Table of volume per atom, transverse speed of sound and elastic constant C11: crystals that contain bismuth

For 7 crystals that contain bismuth, volume per atom, transverse speed of sound and elastic constant C11 were calculated with r2SCAN, using VASP. The table gives the results. No calculation went into the mean atomic mass. It is taken from the formula.

```
crystal        structure  volume per atom (Å³)  mean atomic mass (u)  transverse speed of sound (km/s)  C11 (GPa)
SnBi           rock salt                31.471                163.84                               1.7     122.11
InBiTe2             R-3m                33.727                144.75                               1.8      68.17
GdNiBi      half-Heusler                22.840                141.64                               2.2     176.51
Al2InBiAs2          P3m1                27.468                 87.93                               2.2      89.99
Ca4Bi2O           I4/mmm                26.552                 84.90                               2.5     102.63
Al2GaBiAs2          P3m1                25.716                 80.42                               2.6     113.08
GaBiSeO6            P312                12.069                 50.41                               3.2     294.64
```

The table shows a tendency: a higher transverse speed of sound goes mostly with a lower mean atomic mass. 3.2 km/s for GaBiSeO6 is the highest transverse speed of sound listed. The lowest is 1.7 km/s, for SnBi.